Strontium-doped crystals that contain oxygen: change in volume per atom, substitution energy and gap between filled and empty levels

The table below gives the change in volume per atom, substitution energy and gap between filled and empty levels of 12 strontium-doped crystals that contain oxygen, calculated with r2SCAN in the unnamed plane-wave code.

| crystal | crystal structure | defect | change in volume (%) | substitution energy (eV) | gap between filled and empty levels (eV) |
|---|---|---|---|---|---|
| BaSb2O6 | P-31m | Sr-doped, cell of 54 atoms | -1.26 | 0.1 | 3.76 |
| Ba2ZrO4 | I4/mmm | Sr-doped, cell of 35 atoms | -0.88 | 0.1 | 3.64 |
| Ca2NbBiO6 | Amm2 | Sr-doped, cell of 40 atoms | 0.40 | 0.0 | 3.50 |
| BaZnSO | Cmcm | Sr-doped, cell of 32 atoms | -1.22 | 0.2 | 2.73 |
| BaCaTi2O6 | Amm2 | Sr-doped, cell of 40 atoms | -2.14 | -0.2 | 2.55 |
| Ba3MoO6 | C2/m | Sr-doped, cell of 40 atoms | -1.65 | -0.7 | 2.40 |
| BaTiO3 | P4mm | Sr-doped, cell of 40 atoms | -1.05 | -0.2 | 2.24 |
| PbTiO3 | P4mm | Sr-doped, cell of 40 atoms | 6.46 | 5.9 | 0.00 |
| YTaO4 | P2/c | Sr-doped, cell of 24 atoms | 3.28 | 4.9 | 0.00 |
| K2NbSbO6 | Pmm2 | Sr-doped, cell of 40 atoms | 2.12 | -2.8 | 0.00 |
| LaN3O6 | R3m | Sr-doped, cell of 50 atoms | 0.69 | 2.9 | 0.00 |
| LaYO3 | R32 | Sr-doped, cell of 30 atoms | 1.69 | 4.4 | 0.00 |

Averaged over the 6 crystals that contain barium, the gap between filled and empty levels is 2.89 eV. For the remaining crystals it is 0.58 eV. The change in volume per atom and the gap between filled and empty levels tend to move in opposite directions: crystals with a larger change in volume per atom mostly show a smaller gap between filled and empty levels. This does not hold for Sr-doped Ba2ZrO4 and Sr-doped Ba3MoO6. The change in volume per atom of Sr-doped Ba2ZrO4 is larger, at -0.88 % against -1.65 %, but its gap between filled and empty levels is larger, at 3.64 eV against 2.40 eV. The tendency does not hold for Sr-doped BaSb2O6 and Sr-doped BaCaTi2O6 either. Of these two, Sr-doped BaSb2O6 has the larger change in volume per atom (-1.26 % versus -2.14 %), and yet its gap between filled and empty levels of 3.76 eV is larger than that of Sr-doped BaCaTi2O6, which is 2.55 eV.

The defects are neutral, and their energies refer to atoms exchanged with the pure elements.